Here we report calculated distance to the site's neighbours and change in volume per atom for 12 point defects in crystals that contain nickel. All values come from LDA calculations run in SIESTA.

```
crystal      crystal structure                                              defect  mean distance to neighbours (Å)  change in volume (%)
MgTiNi2Sb2               I-42d                                              25% Te                           2.7958                  0.65
NiCu9Pt2                P4/mmm                                            11.1% Au                           2.5819                  4.46
Ti3Co2NiSi3               Amm2                                            16.7% In                           2.6070                  4.70
Ni3Sn2S2                  R-3m                                              25% As                           2.6892                 -1.96
Al3NiRu2                  Cmmm  12.5% Au, +0.75% biaxial strain in the (001) plane                           2.7546                  0.14
NiSi2                 fluorite                          Fe-doped, cell of 24 atoms                           2.2677                 -1.51
NiSi                     P2_13                                            12.5% Al                           2.5840                  5.90
FeCoNiPd                  Pmmm                                              25% Au                           2.6270                  3.91
Al3Ni                    P-6m2                                              25% Cu                           2.4695                  0.88
NiPt3               Cu3Au type                                            16.7% Zn                           2.6663                 -2.32
YNi2Si2                 I4/mmm                                              10% Cu                           2.3165                  0.48
AlNi2As                 Pmn2_1     25% Zn, −0.8% biaxial strain in the (001) plane                           2.5238                 -0.79
```

Looking at the distance to the site's neighbours, the largest value belongs to MgTiNi2Sb2 with 25% Te (2.7958 Å) and the smallest to Fe-doped NiSi2 (2.2677 Å). We find no clear relation between the distance to the site's neighbours and the change in volume per atom in this table. Of the crystals listed, 4 contain silicon. Their distance to the site's neighbours averages 2.4438 Å, against 2.6385 Å for the remaining ones.